For this exercise we computed the band gaps of 8 crystals that contain tungsten with GLLB-SC, using GPAW, and collected the results in the following table. All calculations start from structures that were relaxed with PBEsol in a previous step. The mean atomic mass in the table is not a result of the calculations, since it follows directly from the chemical formula.

```
crystal   structure  band gap (eV)  mean atomic mass (u)
Sr2CaWO6      Fm-3m          5.210                    50
Sr2ZnWO6     P2_1/c          5.116                    52
ZnWO4          P2/c          4.705                    52
Zn3WN4       Pmn2_1          4.040                    55
Zn3WN4           Pm          0.949                    55
WO3          P6/mmm          2.162                    58
WO3          P4/nmm          2.131                    58
Ba2CaWS6       I4/m          0.987                    69
```

As for the band gap, the two ends of the range are marked by Sr2CaWO6 with 5.210 eV and by Zn3WN4 (Pm) with 0.949 eV. Crystals with a higher mean atomic mass tend to have a smaller band gap. Not every pair follows the trend. Compare WO3 (P6/mmm) and Zn3WN4 (Pm): the mean atomic mass is 58 u for WO3 (P6/mmm) and 55 u for Zn3WN4 (Pm), while the band gap is 2.162 eV and 0.949 eV, so here the band gap is larger for the crystal whose mean atomic mass is higher. For the 5 crystals in the table that contain oxygen, the band gap averages 3.865 eV. The other crystals have a mean band gap of 1.992 eV.